## Results for crystals that contain bismuth: volume per atom and density

The table below lists the volume per atom and density of 11 crystals that contain bismuth, calculated with PBEsol+D3(BJ) in SIESTA 5.4.2. Note on the mean atomic mass: it follows from the composition and is not an output of the calculations.

| crystal | mean atomic mass (u) | volume per atom (Å³) | density (g/cm³) |
|---|---|---|---|
| Bi2Te2S (R-3m) | 141.0 | 29.4 | 7.96 |
| BiSbSe2 (P3m1) | 122.2 | 27.0 | 7.52 |
| Bi4AsSe4Br (C2/m) | 130.7 | 27.6 | 7.85 |
| KLiBi2O6 (R3) | 56.0 | 13.7 | 6.79 |
| BiSbSe3 (R3m) | 113.5 | 26.6 | 7.09 |
| SrBi2O6 (P-31m) | 66.8 | 16.0 | 6.93 |
| Bi2Sb2Te5S (P1) | 133.2 | 30.4 | 7.27 |
| Bi2Sb2Te5Se (P1) | 137.8 | 31.0 | 7.39 |
| CaMg2Bi2 (P-3m1) | 101.3 | 28.4 | 5.92 |
| Bi4AsTe4Br (C2/m) | 150.1 | 31.0 | 8.04 |
| Bi4AsIO4 (C2/m) | 110.2 | 19.2 | 9.53 |

As a rule, though not in every case, the volume per atom is larger where the mean atomic mass is higher. Compare BiSbSe2 with CaMg2Bi2: the former has the higher mean atomic mass, at 122.2 u against 101.3 u, but its volume per atom of 27.0 Å³ is smaller than the 28.4 Å³ of CaMg2Bi2. The 3 crystals that contain oxygen have a mean volume per atom of 16.3 Å³, compared with 28.9 Å³ for the rest.